### Calculated elastic constant C11, elastic constant C12 and transverse speed of sound of crystals of three elements

This section turns to 13 crystals of three elements, whose elastic constant C11, elastic constant C12 and transverse speed of sound were computed with PET-OMAD-S as implemented in UPET and are listed in the table that follows.

```
crystal                    C11 (GPa)  C12 (GPa)  transverse speed of sound (km/s)
CuPtMo6 (Pm-3)                 450.4     150.26                              2.97
TiTa2Ru3 (P4/mmm)              344.4     148.84                              2.36
InAsO4 (I4_1/a)                284.9     138.39                              2.81
Ta4C3N (Pm-3m)                 672.2     127.50                              3.20
ScIn2N3 (P-3m1)                334.3     111.86                              3.72
GeSnO3 (cubic perovskite)      306.9      97.88                              3.34
YPd2Pb (Heusler)               121.7      94.00                              1.54
MgNi3B (Pm-3m)                 331.6      68.23                              3.14
CaCd2P2 (P-3m1)                123.1      45.75                              2.63
LiMgSn (P6_3/mmc)               66.0      42.48                              2.06
TlAgSe2 (I-42d)                 57.7      42.43                              1.43
Zn4Te3Se (P3m1)                 84.3      37.63                              2.06
SrCd2Sb2 (P-3m1)                78.0      29.07                              1.61
```

In most cases, a crystal whose elastic constant C11 is higher than that of another also has the higher elastic constant C12 of the two, though some pairs depart from this pattern. An exception can be seen in Ta4C3N compared with TiTa2Ru3, since Ta4C3N has a higher elastic constant C11 (672.2 GPa as opposed to 344.4 GPa) but a lower elastic constant C12 (127.50 GPa as opposed to 148.84 GPa). Within this set, CuPtMo6 has the highest elastic constant C12, at 150.26 GPa, whereas SrCd2Sb2 has the lowest elastic constant C12, at 29.07 GPa.